This section reports calculated density, volume per atom and bulk modulus for 14 crystals that contain germanium. All values come from AM05 calculations carried out in VASP.

| crystal | density (g/cm³) | volume per atom (Å³) | bulk modulus (GPa) |
|---|---|---|---|
| CsGeI3 (cubic perovskite) | 4.7 | 41.83 | 19 |
| GePb (zinc blende) | 7.2 | 32.23 | 40 |
| SiGe7 (P-43m) | 4.9 | 22.76 | 69 |
| Si3Ge5 (P-43m) | 4.2 | 21.91 | 76 |
| Mg2Ge (antifluorite) | 3.1 | 21.62 | 52 |
| SiGe (R-3m) | 3.9 | 21.53 | 80 |
| SiGe (Pmc2_1) | 3.9 | 21.51 | 80 |
| ZrPdGe (half-Heusler) | 8.0 | 18.79 | 144 |
| HfPdGe (half-Heusler) | 10.7 | 18.47 | 151 |
| SiGe (NiAs type) | 4.8 | 17.42 | 85 |
| TiPdGe (half-Heusler) | 7.4 | 16.93 | 149 |
| LiPd2Ge (Heusler) | 9.0 | 13.43 | 141 |
| AlRu2Ge (P4/mmm) | 9.5 | 13.16 | 240 |
| HfGeO4 (I-4m2) | 7.1 | 12.36 | 189 |

The highest bulk modulus in the table belongs to AlRu2Ge (240 GPa). The lowest bulk modulus belongs to CsGeI3 (19 GPa). On balance, a higher bulk modulus goes with a smaller volume per atom in this set. An exception is HfPdGe compared with LiPd2Ge: although the bulk modulus of HfPdGe is higher (151 GPa against 141 GPa), its volume per atom is larger (18.47 Å³ against 13.43 Å³). Along the series TiPdGe 149 GPa, ZrPdGe 144 GPa, HfPdGe 151 GPa, in which a single element is replaced by the one below it in the same group, the bulk modulus neither rises nor falls consistently.